The table gives mean nearest-neighbour distance and density for 12 crystals that contain zirconium, calculated with SevenNet-0 in SevenNet 0.13.0. The column of mean atomic mass needs no calculation, only the formula.

\begin{tabular}{lrrr}
\hline
crystal & mean atomic mass (u) & mean nearest-neighbour distance (Å) & density (g/cm³) \\
\hline
ZrTiO4 (I4\_1/a) & 33.8 & 1.911 & 5.094 \\
ZrTi3O8 (P2/m) & 30.2 & 1.993 & 4.428 \\
Zr3HfO8 (Pmm2) & 48.3 & 2.084 & 6.907 \\
Zr3N2O3 (Cmcm) & 43.7 & 2.129 & 4.907 \\
Zr7P4O8 (P-1) & 46.9 & 2.200 & 4.727 \\
Zr2Nb3CN4 (Immm) & 52.9 & 2.232 & 7.491 \\
Zr3Nb2N5 (R-3m) & 53.0 & 2.256 & 7.450 \\
ZrSnSe2S2 (P-4) & 72.0 & 2.492 & 3.628 \\
ZrTi2MoSi8 (C222) & 42.3 & 2.557 & 4.798 \\
BaZrS3 (Pnma) & 64.9 & 2.689 & 4.223 \\
Zr3Hg (Pm-3n) & 118.6 & 2.890 & 8.899 \\
ZrAu2 (I4/mmm) & 161.7 & 2.938 & 13.946 \\
\hline
\end{tabular}

- The smallest mean nearest-neighbour distance is that of ZrTiO4, 1.911 Å. The largest is that of ZrAu2, 2.938 Å.
- As a rule, though with exceptions, a crystal with a larger mean nearest-neighbour distance here also has a higher mean atomic mass.
- One exception: ZrTi2MoSi8 has a larger mean nearest-neighbour distance than Zr3HfO8, 2.557 Å against 2.084 Å, but a lower mean atomic mass, 42.3 u against 48.3 u.